## Calculated minimum direct gap, volume per atom and effective hole mass of crystals of four elements

Here I collect 12 crystals of four elements together with their minimum direct gap, volume per atom and effective hole mass. All values come from my own r2SCAN calculations in VASP.

```
crystal      structure  minimum direct gap (eV)  volume per atom (Å³)  hole mass (mₑ)
RbLiSO            P3m1                    1.063                 22.80           2.794
CaZn2CdO4         P3m1                    1.207                 14.38           1.673
KLaZr2O6          Amm2                    4.004                 14.21           1.424
La2MgHfO6          R-3                    5.095                 12.98           1.115
La2MgTiO6       P4/mmm                    2.275                 11.98           1.004
CuCSN           P6_3mc                    2.705                 16.94           0.789
ZrTiPb2O6         I4/m                    2.663                 13.17           0.684
ZnAlPS             R3m                    2.623                 19.99           0.389
ZnAg2SiTe4         I-4                    1.060                 29.84           0.237
Al4Ga2Sb5As         Cm                    0.834                 28.22           0.166
CsGeIBr2          Amm2                    1.030                 38.99           0.127
AlIn2Sb2P        I-4m2                    0.607                 29.97           0.122
```

At one end of the range in volume per atom stands CsGeIBr2 with 38.99 Å³, at the other La2MgTiO6 with 11.98 Å³. On the whole, crystals with a larger volume per atom have a smaller minimum direct gap, though the rule is not strict. Not every pair fits. For KLaZr2O6 and La2MgTiO6 the volume per atom is 14.21 Å³ and 11.98 Å³, the minimum direct gap 4.004 eV and 2.275 eV, so KLaZr2O6 has the larger minimum direct gap in spite of its larger volume per atom. Another exception I want to point out is ZnAlPS against CaZn2CdO4: ZnAlPS has the larger volume per atom (19.99 Å³ versus 14.38 Å³), but its minimum direct gap of 2.623 eV is larger than the 1.207 eV of CaZn2CdO4. The mean volume per atom is 14.92 Å³ for the 6 crystals that contain oxygen and 27.32 Å³ for all others. The volume per atom hardly separates La2MgHfO6 from ZrTiPb2O6, at 12.98 Å³ and 13.17 Å³, while the minimum direct gap does, at 5.095 eV and 2.663 eV.